## Fermi velocity and volume per atom of crystals of space group P3m1

The following 7 crystals of space group P3m1 are listed with their Fermi velocity and volume per atom, as calculated with PBEsol in the program ABINIT 10.8.3.

\begin{tabular}{lrr}
\hline
crystal & mean Fermi velocity (×10⁵ m/s) & volume per atom (Å³) \\
\hline
GaSiPbH & 6.36 & 17.9 \\
Si3C & 5.58 & 14.5 \\
BAsPN & 3.91 & 13.7 \\
Nb2CN & 3.66 & 13.4 \\
TaWC2 & 3.71 & 13.2 \\
InAuSb2 & 6.46 & 31.1 \\
WMoC2 & 3.41 & 12.3 \\
\hline
\end{tabular}

Among these crystals, the volume per atom is largest for InAuSb2 and smallest for WMoC2, at 31.1 Å³ and 12.3 Å³ respectively. The Fermi velocity generally follows the volume per atom. A larger volume per atom usually comes with a higher Fermi velocity, though not in every case. One counterexample is Nb2CN, whose volume per atom of 13.4 Å³ is larger than that of TaWC2 (13.2 Å³), although its Fermi velocity, 3.66 ×10⁵ m/s, is lower than the 3.71 ×10⁵ m/s of TaWC2. On average, the volume per atom is 13.3 Å³ for the 4 crystals that contain carbon and 20.9 Å³ for the rest.